### Values of Fermi velocity and maximum atomic spin moment for crystals that contain iridium

The following table covers 9 crystals that contain iridium. It shows their calculated Fermi velocity and maximum atomic spin moment, obtained with r2SCAN in VASP. Before these calculations, each structure had been relaxed with PBE. Keep in mind that the mean atomic mass is fixed by the formula. It is not an outcome of the calculations.

```
crystal  structure  mean atomic mass (u)  mean Fermi velocity (×10⁵ m/s)  max. spin moment of an atom (μB)
Co3Ir         R-3m                  92.3                            3.87                              2.01
Co2NiIr       Pmm2                  92.2                            3.06                              2.05
MnAuIr2       Pmm2                 159.1                            3.07                              3.89
Co2Ir    CdI2 type                 103.4                            3.82                              2.03
Co2NiIr       P3m1                  92.2                            3.30                              1.97
Co2IrRu       C2/m                 102.8                            3.77                              2.04
FeNiIr2     P4/mmm                 124.7                            3.57                              3.23
FePt2Ir    Heusler                 159.6                            3.32                              3.34
Co2Ir       I4/mmm                 103.4                            4.24                              2.00
```

Most crystals with a larger maximum atomic spin moment also have a higher mean atomic mass. This is a tendency, not a strict rule. Not every pair fits. Compare Co2NiIr (Pmm2) (maximum atomic spin moment 2.05 μB, mean atomic mass 92.2 u) with Co2Ir (I4/mmm) (maximum atomic spin moment 2.00 μB, mean atomic mass 103.4 u). The maximum atomic spin moment is larger for Co2NiIr (Pmm2), and yet the mean atomic mass is lower. For the maximum atomic spin moment, the two ends of the range are MnAuIr2 and Co2NiIr (P3m1). MnAuIr2 sits at the top with 3.89 μB, and Co2NiIr (P3m1) sits at the bottom with 1.97 μB.